**Calculated formation energy and density of states near the Fermi level for crystals that contain molybdenum**

The table lists the formation energy and density of states near the Fermi level of 13 crystals that contain molybdenum, as calculated with PBEsol in GPAW.

```
crystal	formation energy (eV/atom)	DOS within 0.2 eV of the Fermi level (states/eV per atom)
HfWMoC3 (P3m1)	-0.2828	0.47
HfMoO4 (Cmmm)	-2.5907	0.33
WMo2C3 (Cm)	-0.2319	0.19
NaMoSO (R3m)	-1.1805	0.40
Pt6WMo2 (C2/m)	-0.3848	0.55
WMoSi3Ge (Cm)	-0.4130	0.11
ReMoO6 (Pmm2)	-1.8300	0.15
MoSiGe (P4/mmm)	-0.4048	0.15
W2Mo3 (C2/m)	-0.0055	0.55
WMoO5 (I4mm)	-1.8906	0.39
Ag3Mo5 (C2/m)	0.4968	0.85
WMoC (P3m1)	-0.0903	0.47
WMo2 (CdI2 type)	-0.0018	0.56
```

The formation energy mostly increases along with the density of states near the Fermi level. This does not hold for HfMoO4 and WMoSi3Ge. The density of states near the Fermi level of HfMoO4 is higher, 0.33 states/eV per atom against 0.11 states/eV per atom, while its formation energy is lower, -2.5907 eV/atom against -0.4130 eV/atom. The density of states near the Fermi level ranges from 0.11 states/eV per atom for WMoSi3Ge to 0.85 states/eV per atom for Ag3Mo5.

The calculations do not indicate whether each crystal can be made, and some of those listed exist only on paper.